Calculated electron affinity, surface energy and band gap of films with (10-10) faces

For 8 films with (10-10) faces we computed the electron affinity, surface energy and band gap at the PBEsol level in GPAW 26.7.0. The results are given in the following table.

```
crystal             crystal structure    film  electron affinity (eV)  surface energy (J/m²)  band gap (eV)
MgZnCdTe3(10-10)               P6_3mc   3.9 Å                   3.382                   0.26            2.0
Cs2ScCoBr6(10-10)               P-3m1   6.6 Å                   2.330                   0.10            0.9
Mg6Te5Se(10-10)                 P-3m1   3.6 Å                   4.095                   0.52            0.4
CsCdBr3(10-10)               P6_3/mmc  19.8 Å                   2.767                   0.08            3.0
Al2Ga3InSb6(10-10)               P31m  13.1 Å                   4.036                   0.52            0.7
CdPb2SeS2(10-10)                P-3m1   3.6 Å                   4.060                   0.46            0.4
Mg3Zn2CdTe6(10-10)               P31m  20.1 Å                   3.798                   0.30            1.7
AlP(10-10)                   wurtzite   6.7 Å                   4.039                   0.85            1.7
```

As a rule of thumb for this table, the higher the surface energy, the larger the electron affinity, although the trend is not strict. One exception is Al2Ga3InSb6(10-10) compared with CdPb2SeS2(10-10): Al2Ga3InSb6(10-10) has the higher surface energy of the two (0.52 J/m² against 0.46 J/m²), yet its electron affinity is smaller (4.036 eV against 4.060 eV). For the electron affinity, the range runs from 2.330 eV for Cs2ScCoBr6(10-10) up to 4.095 eV for Mg6Te5Se(10-10).